## Crystals of space group Cmmm and their computed density and volume per atom

This table covers 9 crystals of space group Cmmm. The columns give density and volume per atom, calculated with PBE using VASP 6.6.1. The mean atomic mass column is derived from the formula alone.

```
crystal  mean atomic mass (u)  density (g/cm³)  volume per atom (Å³)
Be                        9.0             1.53                  9.80
BeS4                     27.5             1.67                 27.27
KLaC                     63.3             3.38                 31.08
Al3Cu                    36.1             3.96                 15.14
Mg3Se4                   55.5             4.17                 22.13
PrYSe3                   93.3             4.93                 31.45
WTeS4                    73.3             5.33                 22.82
ZnTe3O                   92.8             6.21                 24.83
PdGe4                    79.4             6.86                 19.21
```

As a tendency, a higher density goes with a higher mean atomic mass. One exception involves PdGe4 and PrYSe3. Of the two, PdGe4 has the higher density, 6.86 g/cm³ to 4.93 g/cm³. Its mean atomic mass, at 79.4 u, is lower than the 93.3 u of PrYSe3.

Despite its heavier atoms, PrYSe3 has the lower density. Its volume per atom is 31.45 Å³, while that of PdGe4 is 19.21 Å³. The extra volume outweighs the extra mass. PdGe4 has the highest density in the table, at 6.86 g/cm³. Be has the lowest, at 1.53 g/cm³.